Crystals that contain selenium: band gap, effective electron mass and effective hole mass

Using GPAW with RPBE+D3, we obtained the band gap, effective electron mass and effective hole mass of 8 crystals that contain selenium, listed in the table below. The crystal structures had been relaxed with PBE+D3(BJ) before these calculations. Mean atomic masses are taken from the formulas and do not depend on the calculations.

| crystal | structure | band gap (eV) | electron mass (mₑ) | mean atomic mass (u) | hole mass (mₑ) |
|---|---|---|---|---|---|
| Ga2In2TeSe3 | P3m1 | 0.3 | 0.082 | 91.7 | 0.128 |
| In4Se3S | Pmn2_1 | 0.6 | 0.105 | 91.0 | 0.192 |
| Ga4In4Se5S3 | P3m1 | 0.7 | 0.136 | 76.8 | 0.279 |
| Ga8Se5S3 | P3m1 | 1.2 | 0.164 | 65.6 | 0.313 |
| Sb2Se3 | Pnma | 0.8 | 0.177 | 96.1 | 0.416 |
| GaInSe2 | C2/m | 0.7 | 0.194 | 85.6 | 0.274 |
| Ga8SeS7 | P3m1 | 1.6 | 0.610 | 53.8 | 0.415 |
| Al8Se5S3 | P3m1 | 1.3 | 0.797 | 44.2 | 0.516 |

Of all entries, Al8Se5S3 has the largest effective hole mass, 0.516 mₑ, and Ga2In2TeSe3 the smallest, 0.128 mₑ. The effective hole mass and the band gap tend to move together. Where the effective hole mass is larger, the band gap is mostly larger too. An exception appears between Sb2Se3 (effective hole mass 0.416 mₑ, band gap 0.8 eV) and Ga8Se5S3 (effective hole mass 0.313 mₑ, band gap 1.2 eV). The effective hole mass is larger for Sb2Se3, but its band gap is smaller. For Sb2Se3 the effective hole mass is 0.416 mₑ and the band gap 0.8 eV. For Ga8SeS7 the values are 0.415 mₑ and 1.6 eV, close in the first and clearly different in the second. The 4 crystals that contain indium have a mean effective hole mass of 0.218 mₑ, the others one of 0.415 mₑ.